Computed effective hole mass, effective electron mass and band gap, crystals that contain boron

The table lists the effective hole mass, effective electron mass and band gap of 7 crystals that contain boron, calculated with GLLB-SC in GPAW 26.7.0. Structural relaxation was done separately, with rev-vdW-DF2, prior to these calculations.

```
crystal,hole mass (mₑ),electron mass (mₑ),band gap (eV)
GaB3P2N2 (P3m1),0.1,0.1,0.318
BAs (P-6m2),0.3,0.4,0.977
AlBN2 (Amm2),1.5,0.5,5.380
BN (Fmm2),1.0,0.5,6.019
ScB2N3 (Fmm2),1.7,0.6,2.340
Al2B3PN4 (Cm),0.4,0.7,0.765
B6SbN5 (R32),0.4,0.9,1.861
```

Sorting by band gap shows a tendency: a larger band gap is usually paired with a larger effective hole mass. The tendency does not hold for BN and ScB2N3. Although BN has the larger band gap, 6.019 eV against 2.340 eV, its effective hole mass of 1.0 mₑ is smaller than the 1.7 mₑ of ScB2N3. Of all entries, ScB2N3 has the largest effective hole mass (1.7 mₑ). The smallest belongs to GaB3P2N2 (0.1 mₑ).